# Calculated density and volume per atom for elemental crystals

The following data cover 12 elemental crystals. For each, the table gives the density and volume per atom, calculated with r2SCAN+rVV10 in the unnamed code.

```
crystal               density (g/cm³)  volume per atom (Å³)
Ir (P-1)                        22.67                 14.08
Ta (bcc)                        16.80                 17.89
Cu (I4/mmm)                      9.30                 11.35
Nb (bcc)                         8.64                 17.86
Se (P3_121)                      4.89                 26.84
C (diamond)                      3.54                  5.63
Al (fcc)                         2.83                 15.83
P (black phosphorus)             2.61                 19.71
Si (diamond)                     2.32                 20.07
Mg (hcp)                         1.80                 22.44
Mg (C2/m)                        1.78                 22.62
Rb (bcc)                         1.50                 94.33
```

Among these crystals the density is highest for Ir and lowest for Rb, with values of 22.67 g/cm³ and 1.50 g/cm³. As a rule, crystals with a larger volume per atom have a lower density, though the tendency is not strict. One exception is Ta. Its volume per atom is larger than that of C (17.89 Å³ against 5.63 Å³), yet its density is higher (16.80 g/cm³ against 3.54 g/cm³). Although the atoms of Ta take up more room than those of C, Ta has the higher density. This is because its mean atomic mass is larger, 180.95 u compared with 12.01 u, which more than makes up for the larger volume per atom.